## Films with (100) faces: electron affinity, minimum direct gap and mean nearest-neighbour distance

Using Quantum ESPRESSO at the PBEsol level, we obtained the electron affinity, minimum direct gap and mean nearest-neighbour distance of 15 films with (100) faces, as listed below.

```
crystal          crystal structure    film  electron affinity (eV)  minimum direct gap (eV)  mean nearest-neighbour distance (Å)
Pb5TeSe2S2(100)               I4mm   6.5 Å                     4.1                      0.7                               2.7384
ZnCdHgTe3(100)                Imm2   6.7 Å                     3.9                      1.1                               2.6981
NaLaCd4P4(100)                P2/m  21.0 Å                     3.5                      0.8                               2.6433
CdAg2SiTe4(100)              I-42m   9.4 Å                     4.7                      0.6                               2.6018
LaClO(100)                  P4/nmm  10.2 Å                     1.5                      4.2                               2.5525
Zn3CdHgSe5(100)               Imm2   6.2 Å                     4.1                      1.2                               2.4576
Sc5InN6(100)                  C2/m   9.5 Å                     3.0                      0.8                               2.1191
LiZnPS4(100)                   I-4   5.7 Å                     3.7                      2.8                               2.1098
TiO2(100)                 P4_2/mnm  11.5 Å                     5.5                      2.1                               1.8711
Nb2O5(100)                    Pmmn   9.5 Å                     4.3                      2.1                               1.8578
TaNbO5(100)                 Pmn2_1   3.8 Å                     4.0                      2.9                               1.8445
YVO4(100)                 I4_1/amd   3.6 Å                     3.7                      3.5                               1.7996
SiO2(100)                     P2_1   4.4 Å                     2.8                      5.5                               1.6318
AlBN2(100)                  Pmn2_1  12.7 Å                     2.2                      2.8                               1.6197
NaN3(100)                     C2/m  14.8 Å                     1.5                      4.1                               1.5028
```

A larger minimum direct gap mostly goes together with a smaller mean nearest-neighbour distance. One departure from this trend involves LaClO(100) and Nb2O5(100): although the minimum direct gap of LaClO(100) is larger (4.2 eV versus 2.1 eV), its mean nearest-neighbour distance, 2.5525 Å, is larger than that of Nb2O5(100), 1.8578 Å. At 2.7384 Å, the mean nearest-neighbour distance of Pb5TeSe2S2(100) is the largest in the table. That of NaN3(100), 1.5028 Å, is the smallest.